## Table of density and mean nearest-neighbour distance for crystals of three elements

LDA calculations in Quantum ESPRESSO give the density and mean nearest-neighbour distance of the 12 crystals of three elements listed here. The formula alone fixes the mean atomic mass, so it is not a result of the calculations.

```
crystal              density (g/cm³)  mean nearest-neighbour distance (Å)  mean atomic mass (u)
Sr3CaO8 (R-3)                   4.18                                1.783                 35.91
InCuPb2 (P4/mmm)               10.68                                3.146                148.19
Zr5Sb3As (P6_3/mcm)             8.18                                2.801                 99.59
ZnCdO2 (P4/mmm)                 7.80                                2.230                 52.45
LiAlO2 (P4_12_12)               2.71                                1.789                 16.48
Sc5GaN6 (P-62m)                 4.21                                2.051                 31.55
LiBeAs (P4/nmm)                 3.68                                2.393                 30.29
ZrNi2Si2 (I4/mmm)               6.72                                2.353                 52.96
ZnHgSe2 (P3m1)                  7.15                                2.470                105.98
In2Ge2O7 (Fd-3m)                7.16                                1.934                 44.26
TaMoN2 (P-6m2)                 12.52                                2.177                 76.23
Ni4SiGe3 (Pmn2_1)               8.02                                2.286                 60.09
```

At 3.146 Å, the mean nearest-neighbour distance of InCuPb2 is the largest in the table. At 1.783 Å, that of Sr3CaO8 is the smallest. As a rule, where the mean nearest-neighbour distance is larger, the mean atomic mass is higher too. Exceptions exist. For LiBeAs, the mean nearest-neighbour distance is 2.393 Å and the mean atomic mass 30.29 u, for TaMoN2 they are 2.177 Å and 76.23 u, so the mean nearest-neighbour distance of LiBeAs is larger while its mean atomic mass is lower.